This table contains 9 crystals of four elements. Their density, mean nearest-neighbour distance and formation energy were computed in UPET with PET-OMAD-S.

```
crystal      structure  density (g/cm³)  mean nearest-neighbour distance (Å)  formation energy (eV/atom)
ScAlGa2N4         P3m1             4.69                                 1.95                      -1.073
MgAgAuSn         F-43m             9.82                                 2.91                      -0.228
Ba2AuSbSe4        Pmmm             6.26                                 2.95                      -0.858
Al2Ga2InSb5        R3m             5.09                                 2.67                      -0.100
Sc3Ga2InN6        P3m1             4.88                                 2.02                      -1.052
RbTi2PC           P4mm             3.29                                 2.35                      -0.420
ZnPb4TeSe4        P3m1             7.67                                 2.79                      -0.483
Sc2AlInN4         P2/m             5.51                                 2.18                      -1.247
HfNb5C3N3           Cm             9.09                                 2.18                      -1.042
```

Crystals with a higher formation energy tend to have a larger mean nearest-neighbour distance as well. One exception is given by Al2Ga2InSb5, whose formation energy (-0.100 eV/atom) is higher than that of Ba2AuSbSe4 (-0.858 eV/atom) while its mean nearest-neighbour distance (2.67 Å) is smaller than that of Ba2AuSbSe4 (2.95 Å). The largest mean nearest-neighbour distance in the table is found for Ba2AuSbSe4 (2.95 Å), the smallest for ScAlGa2N4 (1.95 Å).